**Calculated distance to the site's neighbours and change in volume per atom of point defects in crystals that contain indium**

Below are 9 point defects in crystals that contain indium with their distance to the site's neighbours and change in volume per atom, all calculated with r2SCAN using the unnamed code.

```
crystal	crystal structure	defect	mean distance to neighbours (Å)	change in volume (%)
TaInO4	P2/c	3.12% H	2.110	0.5
In2CO	R3m	P-doped, cell of 28 atoms	2.501	3.1
In2HgS4	I4_1/amd	Si-doped, cell of 28 atoms	2.403	-1.9
AlIn5N6	P3m1	C-doped, cell of 36 atoms	2.157	0.4
AlIn3P4	P-42m	25% Se, −2.4% biaxial strain in the (001) plane	2.663	4.1
Al3GaInAs5	R3m	Zn-doped, cell of 40 atoms	2.435	-1.5
AlGaInSb2P	C222_1	Pb-doped, cell of 24 atoms	2.924	3.2
In3AsP2	Cm	16.7% Ru	2.320	-5.7
NaSrIn3P4	P-43m	Pb-doped, cell of 36 atoms	2.655	3.7
```

Where the distance to the site's neighbours is larger, the change in volume per atom tends to be larger as well. Compare Si-doped In2HgS4 and TaInO4 with 3.12% H: Si-doped In2HgS4 has the larger distance to the site's neighbours (2.403 Å, 2.110 Å), but the smaller change in volume per atom (−1.9 %, 0.5 %).